Crystals of space group I-4m2: volume per atom and lattice parameter c

We calculated volume per atom and lattice parameter c for 11 crystals of space group I-4m2 with EAM, using LAMMPS, and put the results in the table below.

| crystal | volume per atom (Å³) | c (Å) |
|---|---|---|
| Ni2AuPd | 13.6 | 7.68 |
| CoNiCuMo | 12.3 | 7.82 |
| FeCoPd2 | 13.2 | 7.52 |
| FeCoPt2 | 12.8 | 7.30 |
| Ni2PdPt | 12.8 | 7.48 |
| CoNiCu2 | 11.4 | 7.11 |
| AlCuPt2 | 14.0 | 7.58 |
| CoNiPt2 | 12.8 | 7.42 |
| AlCuAu2 | 15.7 | 7.97 |
| CoCuPt2 | 12.8 | 7.38 |
| FeCoNi2 | 11.1 | 7.05 |

The largest volume per atom in the table belongs to AlCuAu2, at 15.7 Å³, and the smallest to FeCoNi2, at 11.1 Å³. In most cases, a crystal with a larger lattice parameter c also has a larger volume per atom. CoNiCuMo and FeCoPd2 don't follow the trend. The lattice parameter c of CoNiCuMo is 7.82 Å, that of FeCoPd2 7.52 Å, yet CoNiCuMo has the smaller volume per atom: 12.3 Å³ against 13.2 Å³.